# Computed volume per atom and density of crystals of space group F-43m that contain rhenium

Calculations with PBE, run in VASP 6.6.1, gave the volume per atom and density of 7 crystals of space group F-43m that contain rhenium, which are listed in the table. The mean atomic mass was derived from the formula of each crystal rather than calculated.

```json
[
  {"crystal": "ReBiH4", "volume per atom (Å³)": 10.2, "density (g/cm³)": 10.79, "mean atomic mass (u)": 67},
  {"crystal": "RuReP4", "volume per atom (Å³)": 13.6, "density (g/cm³)": 8.40, "mean atomic mass (u)": 69},
  {"crystal": "IrReS4", "volume per atom (Å³)": 14.7, "density (g/cm³)": 9.51, "mean atomic mass (u)": 84},
  {"crystal": "NaIrRe4", "volume per atom (Å³)": 16.4, "density (g/cm³)": 16.23, "mean atomic mass (u)": 160},
  {"crystal": "Au2ReO4", "volume per atom (Å³)": 16.9, "density (g/cm³)": 9.05, "mean atomic mass (u)": 92},
  {"crystal": "KSrRe4", "volume per atom (Å³)": 19.8, "density (g/cm³)": 12.20, "mean atomic mass (u)": 145},
  {"crystal": "InReSe4", "volume per atom (Å³)": 23.1, "density (g/cm³)": 7.39, "mean atomic mass (u)": 103}
]
```

The largest volume per atom in the table was found for InReSe4 (23.1 Å³), the smallest volume per atom for ReBiH4 (10.2 Å³). A higher mean atomic mass tended to go with a larger volume per atom in this set. Against this tendency, NaIrRe4 had a higher mean atomic mass than InReSe4 (160 u against 103 u) but a volume per atom that was smaller (16.4 Å³ against 23.1 Å³).